**Calculated maximum shift of a host atom and defect formation energy of point defects in crystals that contain silicon**

Please find below the maximum shift of a host atom and defect formation energy of 9 point defects in crystals that contain silicon, which I calculated with PET-MAD-S 1.6 in UPET.

| crystal | crystal structure | defect | max. shift of a host atom (Å) | defect formation energy (eV) |
|---|---|---|---|---|
| SiGe5 | Imm2 | Ge-on-Si antisite, −0.75% biaxial strain in the (001) plane, cell of 54 atoms | 0.04 | 0.0 |
| Si3Ge2C | Imm2 | Ge-on-Si antisite (next to 1 C), cell of 30 atoms | 0.06 | 0.4 |
| CoSi2 | fluorite | Co interstitial, cell of 25 atoms | 0.10 | 0.7 |
| Si4GeSn3 | R3m | Sn-on-Si antisite (next to 4 Si), cell of 32 atoms | 0.16 | 0.0 |
| SiC | P6_3mc | Si interstitial, cell of 49 atoms | 0.20 | 9.4 |
| ScNbSi2 | Pmc2_1 | Si interstitial, cell of 33 atoms | 0.35 | 3.9 |
| Nb5Si3 | P6_3/mcm | Nb interstitial, cell of 33 atoms | 0.52 | 3.7 |
| SiSn | Cm | Sn vacancy (site 3 of 4), cell of 31 atoms | 0.60 | 1.4 |
| Si4PbC5 | R3m | Pb interstitial, cell of 31 atoms | 1.51 | 9.1 |

The 3 crystals that contain carbon have a mean defect formation energy of 6.3 eV, the others one of 1.6 eV. There is a general tendency for the defect formation energy to be higher where the maximum shift of a host atom is larger. This does not hold for the Sn vacancy in SiSn and the Si interstitial in SiC. The maximum shift of a host atom of the Sn vacancy in SiSn is larger, at 0.60 Å against 0.20 Å, but its defect formation energy is lower, at 1.4 eV against 9.4 eV. The defect energies are for neutral defects, with atoms exchanged with the pure elements.